The following values of maximum atomic spin moment and gap between filled and empty levels were calculated for 16 point defects in crystals that contain oxygen with revTPSS, using VASP. Structural relaxation preceded these calculations and was carried out with PBEsol.

\begin{tabular}{lrrrr}
\hline
crystal & crystal structure & defect & max. spin moment of an atom (μB) & gap between filled and empty levels (eV) \\
\hline
TiO2 & C2 & N-doped, cell of 24 atoms & 0.54 & 0.87 \\
SiGeN2O & Cm & N vacancy (next to 1 Ge and 2 Si), cell of 29 atoms & 0.17 & 0.84 \\
LiTaO3 & Cmcm & Br-doped, cell of 30 atoms & 0.31 & 0.77 \\
SrAl2B2O7 & R32 & B vacancy, cell of 35 atoms & 0.77 & 0.67 \\
YClO & P4/nmm & S-doped, −1.5\% biaxial strain in the (001) plane, cell of 24 atoms & 0.43 & 0.45 \\
Li4GeO4 & Cmcm & Sb-doped, cell of 36 atoms & 0.20 & 0.37 \\
Na2CO3 & C2/m & 12.5\% B & 0.26 & 0.15 \\
MgCr2O4 & I4\_1/amd & Pt-doped, cell of 28 atoms & 2.75 & 0.00 \\
Mg2Zn2CdO5 & R3m & Zn vacancy (site 1 of 2), cell of 29 atoms & 0.38 & 0.00 \\
MgZn2O3 & Cmc2\_1 & 16.7\% N & 0.46 & 0.00 \\
Al3GaO6 & R3 & Ga vacancy, cell of 39 atoms & 0.43 & 0.00 \\
LiCoO2 & R-3m & Pb-doped, cell of 28 atoms & 0.17 & 0.00 \\
TaNbO5 & Pm & Ta vacancy, cell of 27 atoms & 0.88 & 0.00 \\
BaTi2PbO6 & Pmm2 & 16.7\% N & 0.55 & 0.00 \\
MgSb2O6 & P4\_2/mnm & Sb vacancy, cell of 35 atoms & 0.64 & 0.00 \\
CaCdO2 & P-4m2 & Ca vacancy, cell of 31 atoms & 0.30 & 0.00 \\
\hline
\end{tabular}

The gap between filled and empty levels varies without clear dependence on the maximum atomic spin moment in this table.